Table of elastic constant C44, Debye temperature, density of states near the Fermi level and Poisson's ratio for crystals of space group P-62m

Calculations with PBEsol in the unnamed plane-wave code were carried out for 15 crystals of space group P-62m, and the resulting elastic constant C44, Debye temperature, density of states near the Fermi level and Poisson's ratio are collected below. Some of the crystals considered exist only on paper. Calculations of this kind do not settle whether all of them can be made.

| crystal | C44 (GPa) | elastic Debye temperature (K) | DOS within 0.2 eV of the Fermi level (states/eV per atom) | Poisson's ratio |
|---|---|---|---|---|
| Fe6Ge2B | 124.8 | 491.2 | 0.5 | 0.31 |
| TiNiGe | 114.9 | 479.1 | 0.7 | 0.29 |
| TiNbSi | 111.4 | 525.9 | 0.8 | 0.28 |
| Rh5Mo | 109.2 | 465.2 | 1.1 | 0.30 |
| Ti3Nb3SiGe2 | 108.0 | 474.5 | 0.8 | 0.28 |
| Zr3Al3Cu2Pt | 103.5 | 416.9 | 0.5 | 0.27 |
| Zr3Al3PdIr2 | 98.8 | 319.5 | 0.5 | 0.35 |
| Zr3Al3Cu2Rh | 96.1 | 421.0 | 0.8 | 0.29 |
| Zr3Al3Ag2Pd | 88.2 | 378.5 | 0.5 | 0.30 |
| Zr3Al3PdRh2 | 84.6 | 339.5 | 0.5 | 0.36 |
| TiWGe | 84.5 | 342.1 | 0.9 | 0.34 |
| YAgSi | 77.4 | 380.4 | 0.2 | 0.25 |
| YAgGe | 70.6 | 338.9 | 0.1 | 0.25 |
| YAgSn | 59.5 | 284.5 | 0.2 | 0.27 |
| Pd5Mo | 40.4 | 321.5 | 1.0 | 0.37 |

At the ends of the range of the elastic constant C44 stand Fe6Ge2B (124.8 GPa) and Pd5Mo (40.4 GPa). A higher Debye temperature mostly goes with a higher elastic constant C44. One departure from this is found for YAgSi compared with Zr3Al3PdIr2. The Debye temperature is higher for YAgSi (380.4 K against 319.5 K), but the elastic constant C44 is lower (77.4 GPa against 98.8 GPa). Averaged over the 3 crystals that contain yttrium, the elastic constant C44 is 69.2 GPa. For the remaining crystals the average is 97.0 GPa. A steady decrease of the elastic constant C44 is seen when one element is replaced by the next in its group: YAgSi 77.4 GPa, YAgGe 70.6 GPa, YAgSn 59.5 GPa.